### Crystals of three elements: volume per atom and band gap

Here are 12 crystals of three elements, and for each one we've got the volume per atom and band gap, computed with r2SCAN+rVV10 using the unnamed code.

| crystal | structure | volume per atom (Å³) | band gap (eV) |
|---|---|---|---|
| Mn2AlCo | F-43m | 12.8 | 0.000 |
| Nb5SbO6 | I4/mmm | 13.1 | 0.000 |
| BaNi3O4 | Cmmm | 14.3 | 0.000 |
| VClO | Pmmn | 16.3 | 0.178 |
| ZnSnO2 | P4mm | 16.7 | 1.763 |
| Hf3NbS8 | P-3m1 | 21.6 | 0.000 |
| BaCaSi4 | P-3m1 | 23.1 | 0.000 |
| Hf2SnSe6 | P-3m1 | 25.6 | 0.720 |
| ZrMoTe4 | P-6m2 | 28.3 | 0.000 |
| CdPbTe2 | R-3m | 30.8 | 0.000 |
| AlGaBi2 | P-4m2 | 31.7 | 0.000 |
| MgCdTe2 | I-42d | 34.0 | 2.117 |

If you try to line up band gap against volume per atom here, no pattern really shows up. If you split off the 3 crystals that contain tellurium, their average volume per atom is 31.0 Å³, compared with 19.5 Å³ for the others.